Results for crystals that contain tantalum: formation energy, mean nearest-neighbour distance and density

Values of formation energy, mean nearest-neighbour distance and density for 20 crystals that contain tantalum are given below. They were calculated with VASP 6.6.1 at the LDA level. The mean atomic mass needs no calculation. It is fixed by the formula.

| crystal | structure | formation energy (eV/atom) | mean nearest-neighbour distance (Å) | mean atomic mass (u) | density (g/cm³) |
|---|---|---|---|---|---|
| TaWMo | Fmm2 | -0.0874 | 2.7024 | 153.6 | 16.1 |
| Ta6SnSb | Pm-3 | -0.1178 | 2.6776 | 165.8 | 15.5 |
| Ta5CN4 | R-3m | -1.1711 | 2.1730 | 97.3 | 15.4 |
| Ta2CdMo | Heusler | 0.2727 | 2.8073 | 142.6 | 13.9 |
| Ta4NbVN6 | P3 | -1.5232 | 2.0536 | 79.3 | 12.3 |
| TaMo5N6 | C2/m | -0.9405 | 2.1505 | 62.1 | 10.5 |
| TaMo3C4 | Pm-3m | -0.0995 | 2.1723 | 64.6 | 10.5 |
| TiTaC2 | P4/mmm | -0.8534 | 2.1718 | 63.2 | 10.2 |
| TaV2N3 | P-6m2 | -1.5377 | 2.0782 | 54.1 | 10.0 |
| TaCr5N6 | C2/m | -0.9751 | 1.9912 | 43.7 | 8.8 |
| HfTaSi4 | Pmma | -0.4963 | 2.5235 | 78.6 | 8.7 |
| Ta2NbRuO8 | Cmmm | -2.6653 | 1.9970 | 57.0 | 8.4 |
| SrTaNb2O6 | Amm2 | -2.7193 | 2.0288 | 55.0 | 7.4 |
| Zr3TaSi4 | Pm | -0.8791 | 2.5445 | 70.9 | 7.2 |
| Zr6HfTaSi8 | Pm | -0.9374 | 2.5576 | 70.7 | 7.1 |
| Ta2NbAl6 | C222 | -0.0768 | 2.6876 | 68.5 | 7.0 |
| Ta2VPO10 | Pm | -2.6908 | 1.7483 | 43.1 | 6.8 |
| TaNbO5 | Pm | -3.1103 | 1.9129 | 50.6 | 6.2 |
| K2TaNbO6 | R3m | -3.0053 | 2.1179 | 44.8 | 6.0 |
| TaVO5 | I4mm | -2.6924 | 1.7870 | 44.6 | 4.4 |

The highest density is found for TaWMo, with 16.1 g/cm³. The lowest is found for TaVO5, with 4.4 g/cm³. A higher density tends to go with a higher mean atomic mass. This is a tendency, not a strict rule. The tendency does not hold for TaV2N3 and Zr6HfTaSi8. Here TaV2N3 has the higher density, 10.0 g/cm³ against 7.1 g/cm³, but a lower mean atomic mass, 54.1 u against 70.7 u. Density equals mean atomic mass over volume per atom. For Zr6HfTaSi8 the mass is larger, but the volume per atom is also larger: 16.6 Å³ compared with 9.0 Å³ for TaV2N3. The volume wins, so Zr6HfTaSi8 is less dense. Another case is TaCr5N6 compared with Ta2NbAl6. TaCr5N6 has the higher density of the two, 8.8 g/cm³, while Ta2NbAl6 has 7.0 g/cm³. However, the mean atomic mass of TaCr5N6 is 43.7 u, which is lower than the value for Ta2NbAl6, 68.5 u. Ta2NbAl6 is less dense than TaCr5N6 even though its atoms are heavier. This is because its atoms take up more room, at 16.2 Å³ per atom against 8.2 Å³.